Sheets that contain germanium compared by ionisation energy and electron affinity

With PBE in GPAW 26.7.0, we calculate the ionisation energy and electron affinity of 9 sheets that contain germanium and list them below. The calculations start from crystal structures that rev-vdW-DF2 has already relaxed.

```
crystal,form,ionisation energy (eV),electron affinity (eV)
GeC,"turned 180°, C over C",4.664,2.93
GeSe,single layer,4.476,3.35
GeS,3 layers,4.907,3.51
Ge2SeS,3 layers,4.682,3.57
GeI2,4 layers,5.777,3.78
TiGeO3,single layer,5.595,3.83
GeSnS2,single layer,4.805,3.83
Ge2PBr,2 layers,5.472,4.30
MnGeP2Se6,single layer,5.011,4.33
```

Where the electron affinity is larger, the ionisation energy tends to be higher too. The tendency fails for MnGeP2Se6 against GeI2: the electron affinity of MnGeP2Se6 is larger (4.33 eV versus 3.78 eV), and still its ionisation energy is lower (5.011 eV versus 5.777 eV). Of all entries, GeI2 shows the highest ionisation energy (5.777 eV), while GeSe shows the lowest ionisation energy (4.476 eV).